## Calculated effective hole mass and volume per atom of crystals that contain sulfur

To get a feel for how such data can be read, we start from a table of 11 crystals that contain sulfur. Their effective hole mass and volume per atom were calculated with PBEsol in GPAW 26.7.0. We should add that calculations alone do not show whether all of these crystals can be made. Several of them are so far purely theoretical.

| crystal | hole mass (mₑ) | volume per atom (Å³) |
|---|---|---|
| Pb2SeSO6 (Pm) | 1.88 | 15.0 |
| Li2GePbS4 (I-4) | 0.94 | 23.7 |
| Zn3Be3Te2Se3S (P31m) | 0.38 | 20.8 |
| Al2Ag2Se3S (C2) | 0.42 | 23.1 |
| MgCd2SeS2 (I-4m2) | 0.36 | 24.9 |
| Cd5SeS4 (Imm2) | 0.26 | 25.2 |
| Cd4TeSeS2 (I-42m) | 0.18 | 27.6 |
| MgPb2SeS2 (I4/mmm) | 0.36 | 24.0 |
| Zn3Al3As2PS3 (Cm) | 0.30 | 20.7 |
| NaCrS2 (R-3m) | 2.04 | 17.4 |
| Ga2S3 (R-3c) | 0.55 | 18.2 |

There is a clear inverse trend between the effective hole mass and the volume per atom. On the whole, the crystals with a larger effective hole mass show a smaller volume per atom. An exception can be found in Li2GePbS4 and Zn3Al3As2PS3. With 0.94 mₑ, Li2GePbS4 has a larger effective hole mass than Zn3Al3As2PS3 with 0.30 mₑ, yet its volume per atom (23.7 Å³) is larger than the volume per atom of Zn3Al3As2PS3 (20.7 Å³). Of all the crystals listed, Cd4TeSeS2 has the largest volume per atom (27.6 Å³) and Pb2SeSO6 the smallest (15.0 Å³). It can also help to split the table into groups. The 3 crystals that contain cadmium have a mean volume per atom of 25.9 Å³, while the rest have a mean of 20.4 Å³.